## Calculated minimum optical phonon frequency and formation energy of crystals that contain germanium

This table gives minimum optical phonon frequency and formation energy for 7 crystals that contain germanium. None of these values are measured. They come from r2SCAN+D3(BJ) calculations carried out in VASP.

| crystal | structure | min. optical phonon at Γ (cm⁻¹) | formation energy (eV/atom) |
|---|---|---|---|
| MgGeAs2 | Pna2_1 | 56.1 | -0.35 |
| GePbBr6 | P312 | -26.5 | -0.88 |
| GeS2 | Ibam | 79.3 | -0.43 |
| GeSn2Se6 | P-31m | 55.6 | -0.34 |
| SiGeS4 | I4_1/a | 45.0 | -0.61 |
| GeSeS | P3m1 | 151.7 | -0.24 |
| GeSeS | P2/m | 97.0 | -0.25 |

Crystals with a higher formation energy mostly have a higher minimum optical phonon frequency as well, though this is a tendency and not a strict rule. Compare GeSn2Se6 with GeS2. Although GeSn2Se6 has the higher formation energy (-0.34 eV/atom versus -0.43 eV/atom), its minimum optical phonon frequency of 55.6 cm⁻¹ is lower than the 79.3 cm⁻¹ of GeS2. Of the crystals in the table, 4 contain sulfur. Their mean minimum optical phonon frequency is 93.2 cm⁻¹, while the others average 28.4 cm⁻¹. The minimum optical phonon frequency is highest for GeSeS (P3m1) (151.7 cm⁻¹) and lowest for GePbBr6 (-26.5 cm⁻¹).

When a negative frequency appears in the phonon table, it should not be taken literally. It marks an imaginary frequency, and that in turn means the structure is not stable as it stands.